For this sheet I ran PET-OMat-S calculations in UPET on 19 crystals of space group P6_3mc. The table gives the resulting formation energy and elastic constant C13.

| crystal | formation energy (eV/atom) | C13 (GPa) |
|---|---|---|
| CdPbSe2 | -0.51 | 17.14 |
| Ge3Pb | 0.18 | 23.63 |
| Ga4SbP3 | -0.31 | 24.46 |
| AlGaInAs3 | -0.32 | 27.21 |
| AlGaInP3 | -0.39 | 34.34 |
| MgHgS2 | -0.76 | 34.98 |
| LiFeN | -0.31 | 35.25 |
| SnC | 0.74 | 44.27 |
| Si2GeC3 | -0.04 | 49.11 |
| ScTaFe4 | -0.21 | 52.63 |
| ScAlAu | -0.75 | 65.14 |
| Sc5C3N | -0.68 | 83.16 |
| ZrNiGe | -0.78 | 87.78 |
| HfTiSbP | -0.94 | 88.00 |
| MoSi2C3 | 0.10 | 102.19 |
| HfFe4W | -0.12 | 106.44 |
| TaNiGe | -0.34 | 113.67 |
| TaAlMoC | -0.38 | 142.24 |
| RuBC | 0.26 | 149.50 |

The formation energy ranges from -0.94 eV/atom for HfTiSbP up to 0.74 eV/atom for SnC. The formation energy and the elastic constant C13 do not appear to be related in any clear way here. Of the crystals in the table, 6 contain carbon. Their mean formation energy is 0.00 eV/atom, against -0.43 eV/atom for the remaining ones.

Whether all of these crystals can be made is not something these calculations show, and some exist only on paper.